## Values of maximum atomic spin moment and density of states near the Fermi level for crystals that contain palladium

Listed here are the maximum atomic spin moment and density of states near the Fermi level of 12 crystals that contain palladium. Each value was computed with r2SCAN in Quantum ESPRESSO 7.5. The structures were not relaxed with the method used here. They were relaxed with PBEsol first.

| crystal | structure | max. spin moment of an atom (μB) | DOS within 0.2 eV of the Fermi level (states/eV per atom) |
|---|---|---|---|
| Ni2Pd | P-6m2 | 0.879 | 1.79 |
| NiPd | P-3m1 | 0.894 | 1.62 |
| Co2Pd | P-6m2 | 2.185 | 0.79 |
| CoPd | P4/mmm | 2.207 | 0.80 |
| Fe6PdPt | P4/mmm | 3.160 | 0.86 |
| Fe2Pd | P-6m2 | 3.213 | 0.90 |
| Fe5Co4Pd | P4/mmm | 3.281 | 0.31 |
| FeCoNiPd | Pmmm | 3.294 | 0.53 |
| FePd | CsCl type | 3.426 | 1.05 |
| MnFe6Pd | P4/mmm | 3.544 | 0.64 |
| FeNiPdPt | Pmmm | 3.567 | 0.54 |
| BaMnPd2 | P4/mmm | 4.314 | 0.38 |

In general, the larger the maximum atomic spin moment, the lower the density of states near the Fermi level. FePd and Co2Pd go against this. The maximum atomic spin moment of FePd is larger, 3.426 μB against 2.185 μB. Yet its density of states near the Fermi level is higher, 1.05 states/eV per atom against 0.79 states/eV per atom. Ni2Pd has the highest density of states near the Fermi level in the table, 1.79 states/eV per atom. Fe5Co4Pd has the lowest density of states near the Fermi level, 0.31 states/eV per atom.